Lattice parameter c, mean nearest-neighbour distance and band gap of crystals of space group P2_1/c that contain chlorine

The table lists lattice parameter c, mean nearest-neighbour distance and band gap for 8 crystals of space group P2_1/c that contain chlorine. All values were calculated at the rVV10 level with the unnamed plane-wave code.

```
crystal,c (Å),mean nearest-neighbour distance (Å),band gap (eV)
ZnH10C10N2Cl4,9.318,1.3217,2.11
C5Cl4,10.823,1.5480,2.07
H3CCl,7.273,1.2362,5.10
PbHCl2,9.161,2.0124,0.63
SnHCl2,8.574,2.0542,2.79
SnH20Se2C8Cl4,10.293,1.3488,2.24
SiHCl2,8.201,1.7776,4.40
HCCl2,7.270,1.4468,4.81
```

Crystals with a larger band gap tend to have a smaller lattice parameter c. SnH20Se2C8Cl4 departs from the tendency relative to PbHCl2: band gap 2.24 eV against 0.63 eV, lattice parameter c 10.293 Å against 9.161 Å. Its lattice parameter c is thus larger although its band gap is larger.